Tabulated effective electron mass and minimum direct gap of crystals of space group C2

Calculations with PBEsol in GPAW 26.7.0 provided the effective electron mass and minimum direct gap of 10 crystals of space group C2, which are listed in the table below.

```
crystal      electron mass (mₑ)  minimum direct gap (eV)
Si2SnCO8                  0.617                    3.016
NaCuH2S2                  0.601                    2.638
GeSnO4                    0.500                    2.519
MgZn4CdS6                 0.176                    1.976
K2Hg3Sn2S8                0.362                    1.848
Sn2CO6                    0.304                    1.666
TaNbAl2S8                 0.732                    1.449
MgZn4CdSe6                0.102                    1.236
MgZn4CdTe6                0.093                    1.232
AlGa3Ag4Se8               0.062                    0.423
```

- The largest minimum direct gap in the table belongs to Si2SnCO8 (3.016 eV), the smallest to AlGa3Ag4Se8 (0.423 eV).
- A crystal with a larger effective electron mass usually also has a larger minimum direct gap, with some exceptions.
- One counterexample is TaNbAl2S8, whose effective electron mass of 0.732 mₑ is larger than that of GeSnO4 (0.500 mₑ). Its minimum direct gap of 1.449 eV is nevertheless smaller than the 2.519 eV found for GeSnO4.
- The series MgZn4CdS6 1.976 eV, MgZn4CdSe6 1.236 eV, MgZn4CdTe6 1.232 eV differs in only one element, taken from successive rows of the same group. The minimum direct gap falls at each step.